We calculate the change in volume per atom and maximum atomic spin moment of 8 point defects in crystals that contain nitrogen with PBEsol, using VASP 6.6.1, and collect the results in the table below.

```
crystal  crystal structure                                             defect  change in volume (%)  max. spin moment of an atom (μB)
TiCrN2              P4/mmm                         Ni-doped, cell of 32 atoms                   0.2                               2.3
GaAl3N4              Pm-3m                         Ti-doped, cell of 32 atoms                   0.6                               0.8
Si2GeN4                 Pm                                            4.17% C                   0.7                               0.4
MgSiN2                 R3m                                            7.14% C                   0.9                               0.3
AlN               wurtzite  5.56% C, −0.5% biaxial strain in the (0001) plane                   0.8                               0.3
AlBN2                   Pm                          C-doped, cell of 32 atoms                   2.0                               0.3
Li3BN2            P4_2/mnm                         Si-doped, cell of 24 atoms                   5.4                               0.1
Si3N4               P6_3/m                          S-doped, cell of 42 atoms                   2.7                               0.0
```

Si-doped Li3BN2 has the largest change in volume per atom in the table, 5.4 %, and Ni-doped TiCrN2 has the smallest, 0.2 %. You can see a tendency for the change in volume per atom to be smaller where the maximum atomic spin moment is larger. Si-doped Li3BN2 and S-doped Si3N4 go against the tendency. The maximum atomic spin moment of Si-doped Li3BN2 is larger (0.1 μB, compared with 0.0 μB), and still its change in volume per atom is larger: 5.4 % compared with 2.7 %.